Results for crystals of three elements: band gap and reflectance at 589 nm

For this sheet I ran mBJ calculations in VASP 6.6.1 on 11 crystals of three elements. The table gives the resulting band gap and reflectance at 589 nm. The structures used here had already been relaxed with HSE06. I did not calculate the mean atomic mass. It is fixed by the chemical formula alone.

| crystal | structure | band gap (eV) | reflectance at 589 nm (%) | mean atomic mass (u) |
|---|---|---|---|---|
| CaHF | half-Heusler | 7.1 | 4.0 | 20.0 |
| Mg3ZnSe4 | P-43m | 3.5 | 13.5 | 56.8 |
| PbTiO3 | P4mm | 2.6 | 16.2 | 60.6 |
| Sc2Ge2O7 | C2/m | 5.8 | 7.6 | 31.6 |
| BeGeP2 | I-42d | 1.7 | 27.4 | 35.9 |
| Mg5CdO6 | P-6m2 | 3.4 | 5.3 | 27.5 |
| Mg3BN3 | P4/mmm | 1.3 | 12.0 | 18.0 |
| Mg3ZnS4 | P-43m | 4.5 | 10.9 | 33.3 |
| TiSnO3 | P4mm | 1.6 | 19.0 | 42.9 |
| MgGeP2 | I-42d | 2.3 | 25.7 | 39.7 |
| CaHF | P4/nmm | 5.7 | 4.2 | 20.0 |

Crystals with a larger band gap mostly have a lower reflectance at 589 nm. I note an exception in MgGeP2 and Mg3BN3: MgGeP2 has the larger band gap (2.3 eV, against 1.3 eV for Mg3BN3), while its reflectance at 589 nm of 25.7 % is higher than the 12.0 % of Mg3BN3. I average the reflectance at 589 nm separately: 20.2 % for the 3 crystals that contain germanium, and 10.6 % for the rest.